Results for films that contain cadmium: minimum direct gap and surface energy

For 11 films that contain cadmium, the table shows the minimum direct gap and surface energy. These were obtained from PBE calculations in GPAW.

\begin{tabular}{lrrrr}
\hline
crystal & crystal structure & film & minimum direct gap (eV) & surface energy (J/m²) \\
\hline
Mg2Cd3Te4Se(010) & Cm & 4.6 Å & 2.3 & 0.217 \\
ZnCdTe2(11-20) & P3m1 & 6.7 Å & 1.9 & 0.183 \\
Be2Cd2TeS3(11-20) & P3m1 & 7.8 Å & 1.7 & -0.149 \\
CdHgS2(11-20) & P3m1 & 6.3 Å & 1.6 & 0.254 \\
ZnCd2SeS2(010) & Imm2 & 8.3 Å & 1.5 & 0.332 \\
ZnCd2Te3(100) & I-4m2 & 6.9 Å & 1.5 & 0.239 \\
Cd3Te2Se(11-20) & P3m1 & 9.2 Å & 1.3 & 0.197 \\
CdSnO3(001) & C2/m & 7.2 Å & 1.3 & 0.811 \\
CaCd2P2(11-20) & P-3m1 & 4.3 Å & 1.1 & 0.648 \\
Li4CdP2(11-20) & R-3m & 6.6 Å & 1.1 & 0.507 \\
CaCd2As2(11-20) & P-3m1 & 8.9 Å & 0.4 & 0.596 \\
\hline
\end{tabular}

The surface energy of CdSnO3(001) is 0.811 J/m², the highest in the table. The surface energy of Be2Cd2TeS3(11-20) is −0.149 J/m², the lowest. Crystals with a larger minimum direct gap mostly have a lower surface energy. There are exceptions. The tendency fails for CdHgS2(11-20) and Cd3Te2Se(11-20). Of the two, CdHgS2(11-20) has the larger minimum direct gap, with 1.6 eV against 1.3 eV. But the surface energy of CdHgS2(11-20) is higher: 0.254 J/m² against 0.197 J/m².